Calculated values of band gap, bulk modulus, formation energy and maximum zone-centre phonon frequency without LO shift for crystals of space group C2/m that contain copper

The following table holds the band gap, bulk modulus, formation energy and maximum zone-centre phonon frequency without LO shift of 8 crystals of space group C2/m that contain copper. Each value was obtained from a PBEsol calculation in the unnamed code.

```
crystal,band gap (eV),bulk modulus (GPa),formation energy (eV/atom),"max. phonon at Γ, no LO shift (cm⁻¹)"
In3Cu2,0.00,70.17,0.1385,187.37
Co2NiCuSn4,0.00,124.97,-0.1326,251.35
Tl2CuAuO2,0.70,20.78,-0.3484,620.81
Ba2SrCaCu4Bi4,0.00,45.94,-0.5324,166.36
Co2CuBiO4,0.00,161.89,-0.8558,628.81
GaIn2Cu3O6,0.46,144.59,-1.2156,672.82
AlGa2Cu3O6,1.29,172.06,-1.6180,720.52
ScAl2Cu3O6,2.11,167.94,-2.1829,733.03
```

The bulk modulus is highest for AlGa2Cu3O6 (172.06 GPa). It is lowest for Tl2CuAuO2 (20.78 GPa). As a rule, a higher bulk modulus goes with a higher maximum zone-centre phonon frequency without LO shift, though the rule need not hold for every pair. The tendency does not hold for In3Cu2 and Tl2CuAuO2. Although the bulk modulus is higher for In3Cu2, at 70.17 GPa compared with 20.78 GPa, its maximum zone-centre phonon frequency without LO shift of 187.37 cm⁻¹ is lower than the 620.81 cm⁻¹ of Tl2CuAuO2. The 5 crystals that contain oxygen have a mean bulk modulus of 133.45 GPa. The others average 80.36 GPa.

Measured band gaps are usually larger than those calculated with PBEsol.